**Calculated density of states near the Fermi level, distance to the site's neighbours and change in volume per atom for point defects in crystals that contain silver**

This entry collects density of states near the Fermi level, distance to the site's neighbours and change in volume per atom of 6 point defects in crystals that contain silver. We calculated everything with PBE, using SIESTA.

```json
[
  {"crystal": "Ag2F", "crystal structure": "CdI2 type", "defect": "25% Na", "DOS within 0.4 eV of the Fermi level (states/eV per atom)": 0.12, "mean distance to neighbours (Å)": 2.1674, "change in volume (%)": 3.0},
  {"crystal": "SrAg5", "crystal structure": "P6/mmm", "defect": "25% K", "DOS within 0.4 eV of the Fermi level (states/eV per atom)": 0.33, "mean distance to neighbours (Å)": 3.6081, "change in volume (%)": 0.4},
  {"crystal": "Ag", "crystal structure": "fcc", "defect": "6.25% Li", "DOS within 0.4 eV of the Fermi level (states/eV per atom)": 0.25, "mean distance to neighbours (Å)": 2.8986, "change in volume (%)": -0.8},
  {"crystal": "Cu3Ag3Sn2", "crystal structure": "Pmm2", "defect": "8.33% Au", "DOS within 0.4 eV of the Fermi level (states/eV per atom)": 0.27, "mean distance to neighbours (Å)": 2.9329, "change in volume (%)": 0.2},
  {"crystal": "Ag3Sn", "crystal structure": "Pmmn", "defect": "25% In", "DOS within 0.4 eV of the Fermi level (states/eV per atom)": 0.27, "mean distance to neighbours (Å)": 3.0256, "change in volume (%)": -0.6},
  {"crystal": "LiAg", "crystal structure": "R-3m", "defect": "In-doped, cell of 32 atoms", "DOS within 0.4 eV of the Fermi level (states/eV per atom)": 0.33, "mean distance to neighbours (Å)": 2.9099, "change in volume (%)": 1.7}
]
```

Of all crystals in the table, SrAg5 with 25% K has the largest distance to the site's neighbours (3.6081 Å) and Ag2F with 25% Na the smallest distance to the site's neighbours (2.1674 Å). On the whole, crystals with a higher density of states near the Fermi level also have a larger distance to the site's neighbours, though not every pair follows this. In-doped LiAg and Ag3Sn with 25% In don't fit this. The density of states near the Fermi level of In-doped LiAg is higher (0.33 states/eV per atom vs. 0.27 states/eV per atom), but its distance to the site's neighbours of 2.9099 Å is smaller than the 3.0256 Å of Ag3Sn with 25% In.